Debye temperature and shear modulus of crystals that contain nitrogen

MACE 0.3.16 calculations with MACE-MPA-0+D3(BJ) gave the Debye temperature and shear modulus of the 10 crystals that contain nitrogen tabulated below.

| crystal | elastic Debye temperature (K) | shear modulus (GPa) |
|---|---|---|
| ZrZnAl2N4 (Pm) | 569.45 | 70.55 |
| ScInN2 (Fd-3m) | 602.22 | 113.57 |
| YScN2 (C2) | 749.27 | 148.99 |
| Sc7AlN8 (Fmm2) | 648.38 | 76.64 |
| YAlGa2N4 (Cmm2) | 455.27 | 51.53 |
| YAl2Ga2InN6 (P1) | 527.85 | 72.22 |
| ZnIn6SiN8 (Pm) | 373.87 | 47.75 |
| Ba2SiGeN4 (I-4) | 382.74 | 47.92 |
| Al3PN2 (Imm2) | 699.36 | 73.13 |
| AlN (wurtzite) | 869.82 | 107.96 |

Debye temperature and shear modulus tend to rise together: a higher Debye temperature mostly means a higher shear modulus. Against this, Al3PN2 has a higher Debye temperature than ScInN2 (699.36 K against 602.22 K) but a lower shear modulus (73.13 GPa against 113.57 GPa). The highest Debye temperature belongs to AlN (869.82 K), the lowest Debye temperature to ZnIn6SiN8 (373.87 K).

These calculations say nothing about whether every crystal listed can be made. Some of them exist only on paper.